**Calculated minimum direct gaps of crystals that contain sulfur**

For 12 crystals that contain sulfur, the table gives the minimum direct gaps as LDA calculations in PySCF 2.15.1 yield them. All calculations start from structures that PBE+D3(BJ) had already relaxed. The mean atomic mass in the table follows from the formula and not from the calculations.

<table>
<tr><th>crystal</th><th>mean atomic mass (u)</th><th>minimum direct gap (eV)</th></tr>
<tr><td>Sc2SeS2 (P-3m1)</td><td>46.6</td><td>1.473</td></tr>
<tr><td>AlInCdS4 (R3m)</td><td>54.6</td><td>0.563</td></tr>
<tr><td>As2Se2S (Cm)</td><td>68.0</td><td>0.761</td></tr>
<tr><td>WMoS4 (P-3m1)</td><td>68.0</td><td>1.466</td></tr>
<tr><td>WMoS4 (Pmmn)</td><td>68.0</td><td>1.437</td></tr>
<tr><td>ZrHf2S6 (P-3m1)</td><td>71.2</td><td>1.375</td></tr>
<tr><td>Sn4Se3S5 (Pm)</td><td>72.7</td><td>0.692</td></tr>
<tr><td>Mo2Se3S (P3m1)</td><td>76.8</td><td>1.176</td></tr>
<tr><td>Sn3Se4S2 (P-3m1)</td><td>81.8</td><td>0.744</td></tr>
<tr><td>In2SeS (P3m1)</td><td>85.2</td><td>0.250</td></tr>
<tr><td>W3SeS5 (Cm)</td><td>87.9</td><td>1.541</td></tr>
<tr><td>W3TeS5 (Cm)</td><td>93.3</td><td>1.201</td></tr>
</table>

We find no clear connection between the minimum direct gap and the mean atomic mass among these crystals.